# Computed surface energy and mean nearest-neighbour distance of films with (001) faces

Here are 9 films with (001) faces. For each one we give the surface energy and mean nearest-neighbour distance, calculated with MACE-MPA-0 in MACE 0.3.16.

<table>
<tr><th>crystal</th><th>crystal structure</th><th>film</th><th>surface energy (J/m²)</th><th>mean nearest-neighbour distance (Å)</th></tr>
<tr><td>FeSb2(001)</td><td>Pnnm</td><td>4.7 Å</td><td>0.88</td><td>2.4672</td></tr>
<tr><td>Al3Ni2Rh(001)</td><td>C2/m</td><td>6.2 Å</td><td>1.45</td><td>2.4833</td></tr>
<tr><td>Al6Ni5Pd(001)</td><td>C2/m</td><td>6.1 Å</td><td>1.54</td><td>2.4802</td></tr>
<tr><td>CoP(001)</td><td>Pnma</td><td>13.7 Å</td><td>1.63</td><td>2.1884</td></tr>
<tr><td>ZrSi(001)</td><td>Pnma</td><td>7.9 Å</td><td>2.21</td><td>2.5512</td></tr>
<tr><td>NiPd(001)</td><td>C2/m</td><td>13.0 Å</td><td>1.73</td><td>2.5270</td></tr>
<tr><td>PdSi(001)</td><td>P4/nmm</td><td>10.1 Å</td><td>1.22</td><td>2.4526</td></tr>
<tr><td>TiO2(001)</td><td>P4_2/mnm</td><td>5.9 Å</td><td>0.85</td><td>1.8087</td></tr>
<tr><td>CoNi4Si10(001)</td><td>C2/m</td><td>8.1 Å</td><td>1.42</td><td>2.3185</td></tr>
</table>

- The surface energy spans a range from 0.85 J/m² for TiO2(001) to 2.21 J/m² for ZrSi(001).
- Crystals with a higher surface energy tend to have a larger mean nearest-neighbour distance as well.
- Take CoP(001) and FeSb2(001). The surface energy of CoP(001) is higher, 1.63 J/m² against 0.88 J/m². But its mean nearest-neighbour distance is smaller, 2.1884 Å against 2.4672 Å.